The table lists the mean nearest-neighbour distance, Young's modulus and band gap of 11 crystals of two elements, calculated with r2SCAN+SOC in VASP 6.6.1.

```
crystal     structure  mean nearest-neighbour distance (Å)  Young's modulus (GPa)  band gap (eV)
AlN         rock salt                                2.017                 565.36           5.54
ScN         rock salt                                2.254                 401.74           0.32
Si3As4          P-43m                                2.398                 113.38           0.66
Ge3As4          P-43m                                2.474                  87.79           0.37
Mg2Si    antifluorite                                2.740                 119.93           0.43
ScAl3      Cu3Au type                                2.889                 182.96           0.00
YPt3       Cu3Au type                                2.898                 206.78           0.00
YSb         rock salt                                3.105                  99.19           0.00
YBi         rock salt                                3.157                  89.52           0.00
ScIn3      Cu3Au type                                3.179                  66.49           0.00
YPb3       Cu3Au type                                3.438                  34.09           0.00
```

Among the listed crystals, the Young's modulus of AlN is highest and that of YPb3 is lowest, with 565.36 GPa and 34.09 GPa respectively. The mean nearest-neighbour distance and the Young's modulus largely run in opposite directions: the higher the Young's modulus, the smaller the mean nearest-neighbour distance in most cases. One deviation is found for YPt3 and Si3As4. The Young's modulus is 206.78 GPa for YPt3 and 113.38 GPa for Si3As4, while the mean nearest-neighbour distance is 2.898 Å and 2.398 Å, so the mean nearest-neighbour distance of YPt3 is larger despite its higher Young's modulus. An additional exception is observed when ScAl3 is compared with Ge3As4. The Young's modulus of ScAl3 is higher (182.96 GPa against 87.79 GPa), whereas its mean nearest-neighbour distance (2.889 Å) is larger than that of Ge3As4 (2.474 Å). The Young's modulus of Ge3As4 is 87.79 GPa and that of YBi is 89.52 GPa, so the two are close in this respect. Their mean nearest-neighbour distance, however, is 2.474 Å and 3.157 Å respectively.